Summary of substitution energy and maximum gap near the Fermi level for carbon-doped crystals that contain phosphorus

The table below gives the calculated substitution energy and maximum gap near the Fermi level of 10 carbon-doped crystals that contain phosphorus, obtained with r2SCAN in VASP.

| crystal | crystal structure | defect | substitution energy (eV) | max. gap near the Fermi level (eV) |
|---|---|---|---|---|
| Al6P5N | P31m | C-doped, cell of 36 atoms | 2.25 | 1.90 |
| AlGa2AsP2 | P3m1 | C-doped, cell of 24 atoms | 2.52 | 1.47 |
| Al4Ga4As3P5 | Cm | C-doped, cell of 32 atoms | 2.77 | 1.45 |
| ZrP2S6 | P4_2/m | C-doped, cell of 36 atoms | 2.82 | 1.78 |
| AlGa5P6 | C222 | C-doped, cell of 24 atoms | 3.01 | 1.70 |
| AlGa3P4 | P-4m2 | C-doped, cell of 32 atoms | 3.03 | 1.73 |
| B12AsP | R3m | C-doped, cell of 56 atoms | 3.06 | 2.50 |
| Al4PN3 | Pm | C-doped, cell of 32 atoms | 3.08 | 0.85 |
| B6P | R-3m | C-doped, cell of 28 atoms | 3.11 | 2.51 |
| Na4HgP2 | R-3m | C-doped, cell of 28 atoms | 4.66 | 0.64 |

Of these crystals, C-doped Na4HgP2 has the highest substitution energy, at 4.66 eV, whilst C-doped Al6P5N has the lowest substitution energy, at 2.25 eV. Knowing the substitution energy of a crystal here says little about its maximum gap near the Fermi level. The 6 crystals that contain aluminium have a mean substitution energy of 2.78 eV, against 3.41 eV for the rest. The energies are for neutral defects, taking the pure elements as the source and sink of atoms.